This table lists the work function, density of states near the Fermi level and surface energy of 9 films with (001) faces. The values were calculated with r2SCAN in GPAW.

| crystal | crystal structure | film | work function (eV) | DOS within 0.2 eV of the Fermi level (states/eV per atom) | surface energy (J/m²) |
|---|---|---|---|---|---|
| Pt2Mo(001) | Immm | 8.3 Å | 5.44 | 0.899 | 2.419 |
| Rh(001) | fcc | 17.0 Å | 5.09 | 1.359 | 2.538 |
| Au(001) | fcc | 12.4 Å | 5.08 | 0.252 | 1.034 |
| Co2MoB4(001) | Immm | 18.5 Å | 5.05 | 0.316 | 2.528 |
| CoIrSiGe(001) | P2_1 | 14.1 Å | 4.73 | 0.602 | 1.432 |
| CuAgSn(001) | I4/mmm | 18.9 Å | 4.45 | 0.301 | 0.520 |
| Ta2NbSi6(001) | C222 | 6.6 Å | 4.20 | 0.743 | 2.498 |
| Nb2W(001) | I4/mmm | 14.6 Å | 3.89 | 0.971 | 2.592 |
| Ba2IrO4(001) | I4/mmm | 19.8 Å | 2.12 | 0.518 | 0.477 |

Most crystals with a higher density of states near the Fermi level also show a higher surface energy. This does not have to hold for every pair. One exception can be seen when Pt2Mo(001) is compared with Co2MoB4(001). Pt2Mo(001) has the higher density of states near the Fermi level, 0.899 states/eV per atom against 0.316 states/eV per atom. But its surface energy is lower, 2.419 J/m² against 2.528 J/m². Another case is Ba2IrO4(001) compared with Au(001). Here Ba2IrO4(001) has 0.518 states/eV per atom for the density of states near the Fermi level and Au(001) has 0.252 states/eV per atom. For the surface energy, the value of Ba2IrO4(001) is 0.477 J/m² and that of Au(001) is 1.034 J/m². This means that Ba2IrO4(001) has the higher density of states near the Fermi level but a lower surface energy.